# Crystals of space group P3m1: elastic constant C11, elastic constant C44 and volume per atom

Calculated values of elastic constant C11, elastic constant C44 and volume per atom for 11 crystals of space group P3m1 follow. Method: GFN1-xTB, program: tblite 0.8.0. Mean atomic mass needs no calculation. The formula fixes it.

```
crystal      C11 (GPa)  C44 (GPa)  volume per atom (Å³)  mean atomic mass (u)
AlGa4InAs6          97         19                  23.7                    73
Al4Ga2As5N         106         20                  20.6                    53
Al2Ga4SbAs5         83         21                  24.1                    69
Si4Ge7Sn           103         23                  24.1                    62
Ga5InAs3P3         106         25                  23.5                    65
Al2GaAs3           108         25                  22.4                    58
Si2Sn              108         25                  25.2                    58
Al2GaIn3P6         111         27                  24.0                    54
Al2InAsP4           99         28                  22.4                    46
HfTi5CN5           381        110                   9.5                    42
SiC7               842        259                   6.8                    14
```

Of all entries, SiC7 reaches the highest elastic constant C11 (842 GPa), while Al2Ga4SbAs5 has the lowest (83 GPa). As a rule, the entries with higher elastic constants C44 also show higher elastic constants C11. Al2InAsP4 and Al2GaAs3 go against this: Al2InAsP4 has the higher elastic constant C44 (28 GPa against 25 GPa), yet its elastic constant C11 is lower, 99 GPa against 108 GPa. The 3 crystals that contain silicon have a mean elastic constant C11 of 351 GPa, the others one of 136 GPa.